The surface energy, electron affinity and band gap of 9 films with (11-20) faces that contain sulfur were obtained from PBE calculations performed with VASP and are collected in the table.

\begin{tabular}{lrrrrr}
\hline
crystal & crystal structure & film & surface energy (J/m²) & electron affinity (eV) & band gap (eV) \\
\hline
ZnCd2SeS2(11-20) & P3m1 & 6.2 Å & 0.29 & 4.08 & 1.8 \\
Cd5Se4S(11-20) & R3m & 8.7 Å & 0.27 & 4.38 & 1.4 \\
Pb4TeSeS2(11-20) & R3m & 11.0 Å & 0.32 & 3.84 & 0.8 \\
Zn3CdS4(11-20) & P3m1 & 5.9 Å & 0.37 & 3.79 & 2.4 \\
ZnS(11-20) & P6\_3mc & 7.7 Å & 0.38 & 3.61 & 2.6 \\
ZnCdSeS(11-20) & R3m & 8.2 Å & 0.20 & 4.15 & 1.7 \\
Cd2Hg2SeS3(11-20) & P3m1 & 8.5 Å & 0.19 & 4.59 & 1.2 \\
Al2CS(11-20) & R3m & 10.4 Å & 1.15 & 3.80 & 0.9 \\
CsLuS2(11-20) & R-3m & 4.0 Å & 0.28 & 2.10 & 2.9 \\
\hline
\end{tabular}

- Of all entries, Al2CS(11-20) has the highest surface energy and Cd2Hg2SeS3(11-20) the lowest, with 1.15 J/m² and 0.19 J/m² respectively.
- Crystals with a larger electron affinity tend to have a lower surface energy.
- Not every pair fits. For Al2CS(11-20) the electron affinity is 3.80 eV and the surface energy is 1.15 J/m². For CsLuS2(11-20) they are 2.10 eV and 0.28 J/m². The surface energy of Al2CS(11-20) is higher, although its electron affinity is larger.
- For the 5 entries that contain selenium, the surface energy averages 0.25 J/m². The remaining entries average 0.54 J/m².
- The electron affinity of Zn3CdS4(11-20), 3.79 eV, is close to that of Al2CS(11-20), 3.80 eV. The surface energy, however, is 0.37 J/m² for Zn3CdS4(11-20) and 1.15 J/m² for Al2CS(11-20).